### A survey of elastic constant C12, elastic constant C44 and Young's modulus in crystals of three elements

The table below lists the elastic constant C12, elastic constant C44 and Young's modulus of 14 crystals of three elements, all calculated with rigid-ion Morse in LAMMPS 22 Jul 2025.

<table>
<tr><th>crystal</th><th>structure</th><th>C12 (GPa)</th><th>C44 (GPa)</th><th>Young's modulus (GPa)</th></tr>
<tr><td>GeSn3O8</td><td>R-3</td><td>167.5</td><td>114.27</td><td>326</td></tr>
<tr><td>Zn2Ni3O5</td><td>R-3m</td><td>116.4</td><td>112.40</td><td>288</td></tr>
<tr><td>MgZn3O4</td><td>P4/mmm</td><td>97.8</td><td>118.46</td><td>275</td></tr>
<tr><td>MgTiO3</td><td>cubic perovskite</td><td>111.1</td><td>111.09</td><td>258</td></tr>
<tr><td>CoSnO3</td><td>R32</td><td>106.2</td><td>74.53</td><td>191</td></tr>
<tr><td>Ca4ZnO5</td><td>I4/mmm</td><td>106.0</td><td>51.26</td><td>174</td></tr>
<tr><td>Ba3Zr2O7</td><td>I4/mmm</td><td>63.2</td><td>39.10</td><td>171</td></tr>
<tr><td>CaSnO3</td><td>R-3</td><td>110.8</td><td>64.32</td><td>167</td></tr>
<tr><td>Sc2ZnO4</td><td>R3m</td><td>205.1</td><td>70.51</td><td>149</td></tr>
<tr><td>Sr3MgO4</td><td>P4/mmm</td><td>70.9</td><td>33.79</td><td>116</td></tr>
<tr><td>MgZn2O3</td><td>P3m1</td><td>114.5</td><td>30.41</td><td>97</td></tr>
<tr><td>BaSr2O3</td><td>P-3m1</td><td>39.0</td><td>52.96</td><td>93</td></tr>
<tr><td>BaCaO2</td><td>P-6m2</td><td>56.2</td><td>32.35</td><td>92</td></tr>
<tr><td>MgCo7O8</td><td>P3m1</td><td>108.2</td><td>39.99</td><td>91</td></tr>
</table>

The Young's modulus is highest for GeSn3O8 (326 GPa) and lowest for MgCo7O8 (91 GPa). There is a general tendency for the elastic constant C44 to be higher where the Young's modulus is higher. A counterexample is provided by Ca4ZnO5 and Sc2ZnO4. With a Young's modulus of 174 GPa, Ca4ZnO5 lies above Sc2ZnO4 at 149 GPa, but its elastic constant C44, at 51.26 GPa, is lower than the 70.51 GPa found for Sc2ZnO4. Averaged over the 3 crystals that contain barium, the Young's modulus is 119 GPa, compared with 194 GPa for the remaining ones.